# Calculated lattice parameter a and maximum zone-centre phonon frequency without LO shift of crystals of space group F-43m that contain sulfur

The table lists the lattice parameter a and maximum zone-centre phonon frequency without LO shift of 12 crystals of space group F-43m that contain sulfur, which we calculate with MACE-MPA-0 in MACE.

| crystal | a (Å) | max. phonon at Γ, no LO shift (cm⁻¹) |
|---|---|---|
| BeSO4 | 7.1148 | 1145.84 |
| BaSnSO6 | 7.7411 | 627.04 |
| CuSO4 | 7.8843 | 1013.61 |
| BaPbSO6 | 8.4507 | 644.86 |
| CaSO4 | 8.5129 | 1056.29 |
| FeCo4CuS8 | 9.3586 | 380.34 |
| SrTiSnPbS6 | 9.7640 | 421.88 |
| InMo4S8 | 9.9538 | 413.18 |
| Cr4AlAuS8 | 10.1140 | 374.59 |
| MgTi4ZnS8 | 10.2317 | 374.05 |
| SiSnS4 | 10.7172 | 391.72 |
| LiLu4AlS8 | 10.8770 | 335.65 |

The maximum zone-centre phonon frequency without LO shift ranges from 335.65 cm⁻¹ for LiLu4AlS8 to 1145.84 cm⁻¹ for BeSO4. The maximum zone-centre phonon frequency without LO shift tends to fall as the lattice parameter a rises: where the lattice parameter a is larger, the maximum zone-centre phonon frequency without LO shift is mostly lower. The tendency does not hold for CaSO4 and BaSnSO6. Although CaSO4 has the larger lattice parameter a of the two, 8.5129 Å against 7.7411 Å, its maximum zone-centre phonon frequency without LO shift of 1056.29 cm⁻¹ is higher than the 627.04 cm⁻¹ of BaSnSO6. We find nearly the same lattice parameter a for BaSnSO6 and CuSO4, 7.7411 Å and 7.8843 Å, while their values of maximum zone-centre phonon frequency without LO shift, 627.04 cm⁻¹ and 1013.61 cm⁻¹, differ clearly. Averaged over the 5 crystals that contain oxygen, the maximum zone-centre phonon frequency without LO shift is 897.53 cm⁻¹, against 384.49 cm⁻¹ for the remaining crystals.